Memo on minimum direct gaps of crystals that contain copper

The table below lists the minimum direct gaps of 7 crystals that contain copper, which I calculated with LDA in VASP. The geometries come from an earlier relaxation with HSE06. I derived the mean atomic mass from each formula. It is not an output of the calculations.

| crystal | structure | mean atomic mass (u) | minimum direct gap (eV) |
|---|---|---|---|
| GaCd2CuS4 | I-42m | 60.79 | 0.50 |
| MgCu2GeSe4 | I-4 | 67.49 | 0.22 |
| AlCuO2 | P6_3/mmc | 30.63 | 2.58 |
| InCu2BS4 | I-4 | 47.62 | 1.18 |
| Cu2SiS3 | Cmc2_1 | 41.89 | 1.49 |
| AlCu2BS4 | I-4 | 36.64 | 1.86 |
| CuBSe2 | I-42d | 58.07 | 1.37 |

No crystal in the table exceeds AlCuO2 in minimum direct gap (2.58 eV), and none falls below MgCu2GeSe4 (0.22 eV). The data show an inverse link between mean atomic mass and minimum direct gap, although some crystals may not follow it. Not every crystal fits. Compared with InCu2BS4, CuBSe2 has a higher mean atomic mass (58.07 u versus 47.62 u) but a larger minimum direct gap (1.37 eV versus 1.18 eV).